We calculated maximum shift of a host atom and defect formation energy for 16 carbon vacancies. The runs used r2SCAN in VASP 6.6.1. Results are in the table.

| crystal | crystal structure | defect | max. shift of a host atom (Å) | defect formation energy (eV) |
|---|---|---|---|---|
| Ti2C | Fd-3m | C vacancy, cell of 23 atoms | 0.049 | 0.97 |
| NbMoC2 | Pmm2 | C vacancy (next to 4 Mo and 2 Nb), cell of 31 atoms | 0.053 | 1.10 |
| Ta8C5 | R-3m | C vacancy (site 3 of 3), cell of 25 atoms | 0.058 | 0.09 |
| Hf2SnC | P6_3/mmc | C vacancy, cell of 31 atoms | 0.060 | 3.71 |
| SnC | zinc blende | C vacancy, cell of 31 atoms | 0.069 | 1.50 |
| Hf2NbCN2 | P3m1 | C vacancy, cell of 23 atoms | 0.070 | 1.90 |
| ZrSiC2 | P3m1 | C vacancy (next to 4 Zr), cell of 31 atoms | 0.086 | 1.81 |
| Hf4C3N | Pm-3m | C vacancy, cell of 31 atoms | 0.088 | 1.97 |
| Hf2TaC3 | Immm | C vacancy (site 1 of 2), cell of 29 atoms | 0.104 | 1.46 |
| Zr2TaC | P6_3/mmc | C vacancy, cell of 31 atoms | 0.112 | 2.23 |
| Si5SnC6 | P3m1 | C vacancy (site 2 of 6), cell of 47 atoms | 0.135 | 4.64 |
| NbSi3C4 | R3m | C vacancy (site 2 of 4), cell of 31 atoms | 0.179 | 1.01 |
| Ti2Ta2NbVC6 | Amm2 | C vacancy (site 5 of 6), cell of 23 atoms | 0.227 | 0.76 |
| TaMo2Si2C5 | P3m1 | C vacancy (site 4 of 5), cell of 39 atoms | 0.440 | 1.75 |
| TaSiC2 | P3m1 | C vacancy (next to 3 Si and 1 Ta), cell of 35 atoms | 0.471 | 2.06 |
| Si2GeC | R3m | C vacancy (site 1 of 2), cell of 31 atoms | 0.929 | 1.13 |

The defect formation energy of the C vacancy in Si5SnC6 is the highest in the set (4.64 eV). The defect formation energy of the C vacancy in Ta8C5 is the lowest (0.09 eV). No clear link between the maximum shift of a host atom and the defect formation energy appears in these results. Grouped by whether they contain tin: mean defect formation energy is 3.28 eV for the 3 that do and 1.40 eV for those that do not.